For 8 crystals that contain germanium, we calculated the mean nearest-neighbour distance and maximum zone-centre phonon frequency without LO shift. The calculations used HSE06 and were carried out in the unnamed code. The mean atomic mass needs no simulation. Each formula determines it.

| crystal | mean atomic mass (u) | mean nearest-neighbour distance (Å) | max. phonon at Γ, no LO shift (cm⁻¹) |
|---|---|---|---|
| TiGeN2O (Cc) | 33 | 1.79 | 914.61 |
| GeSeS (P4/mbm) | 61 | 2.44 | 500.96 |
| SiGe (zinc blende) | 50 | 2.40 | 422.15 |
| GeS2 (I-42d) | 46 | 2.23 | 410.89 |
| ZrTi3Ge2 (I4mm) | 63 | 2.69 | 341.81 |
| InAgGeSe4 (I-4) | 87 | 2.45 | 280.55 |
| PtSiGe (half-Heusler) | 99 | 2.54 | 249.08 |
| SrRhGe3 (I4mm) | 82 | 2.60 | 240.49 |

The maximum zone-centre phonon frequency without LO shift spans a range from 240.49 cm⁻¹ for SrRhGe3 to 914.61 cm⁻¹ for TiGeN2O. As a rule, the maximum zone-centre phonon frequency without LO shift is lower where the mean atomic mass is higher. The tendency does not hold for GeSeS and GeS2. Of the two, GeSeS has the higher mean atomic mass, at 61 u compared with 46 u. But its maximum zone-centre phonon frequency without LO shift of 500.96 cm⁻¹ is higher than the 410.89 cm⁻¹ of GeS2.